On the density and mean nearest-neighbour distance of crystals of four elements

For 12 crystals of four elements, the density and mean nearest-neighbour distance were calculated with MACE-MPA-0 using MACE, and the results are gathered in the following table. It should be kept in mind that the mean atomic mass is determined by the formula and is not an outcome of the calculations. Calculations of this kind cannot show whether all of these crystals can actually be made, and some of them exist only on paper.

```json
[
  {"crystal": "Zn4Cd3HgSe8", "structure": "R3m", "density (g/cm³)": 5.5, "mean atomic mass (u)": 89.4, "mean nearest-neighbour distance (Å)": 2.542},
  {"crystal": "Ga6BiSbAs4", "structure": "P-4m2", "density (g/cm³)": 5.6, "mean atomic mass (u)": 87.4, "mean nearest-neighbour distance (Å)": 2.542},
  {"crystal": "VPtRu3Si5", "structure": "P4mm", "density (g/cm³)": 8.9, "mean atomic mass (u)": 69.0, "mean nearest-neighbour distance (Å)": 2.514},
  {"crystal": "Zn2Ge2AsP3", "structure": "C2", "density (g/cm³)": 4.3, "mean atomic mass (u)": 55.5, "mean nearest-neighbour distance (Å)": 2.375},
  {"crystal": "Ni3PdPt4Si8", "structure": "Pm", "density (g/cm³)": 9.5, "mean atomic mass (u)": 80.5, "mean nearest-neighbour distance (Å)": 2.362},
  {"crystal": "Cu2ZnSnS4", "structure": "I-42m", "density (g/cm³)": 4.5, "mean atomic mass (u)": 54.9, "mean nearest-neighbour distance (Å)": 2.341},
  {"crystal": "Cr4FeCuS8", "structure": "F-43m", "density (g/cm³)": 4.0, "mean atomic mass (u)": 41.7, "mean nearest-neighbour distance (Å)": 2.302},
  {"crystal": "Ta2Pt3Ir3B2", "structure": "P4mm", "density (g/cm³)": 16.5, "mean atomic mass (u)": 154.5, "mean nearest-neighbour distance (Å)": 2.207},
  {"crystal": "ScGaIn2N4", "structure": "I-4m2", "density (g/cm³)": 7.0, "mean atomic mass (u)": 50.0, "mean nearest-neighbour distance (Å)": 2.190},
  {"crystal": "Nb2VCN2", "structure": "Amm2", "density (g/cm³)": 7.3, "mean atomic mass (u)": 46.1, "mean nearest-neighbour distance (Å)": 2.182},
  {"crystal": "TaAlGe2O6", "structure": "Fm-3m", "density (g/cm³)": 6.4, "mean atomic mass (u)": 44.9, "mean nearest-neighbour distance (Å)": 2.067},
  {"crystal": "CaSnB2O6", "structure": "R-3", "density (g/cm³)": 4.0, "mean atomic mass (u)": 27.6, "mean nearest-neighbour distance (Å)": 1.557}
]
```

In most cases, a crystal whose mean nearest-neighbour distance is larger than that of another also has the higher mean atomic mass of the two, though some pairs depart from this pattern. An exception can be seen in VPtRu3Si5 compared with Ta2Pt3Ir3B2, since VPtRu3Si5 has a larger mean nearest-neighbour distance (2.514 Å as opposed to 2.207 Å) but a lower mean atomic mass (69.0 u as opposed to 154.5 u).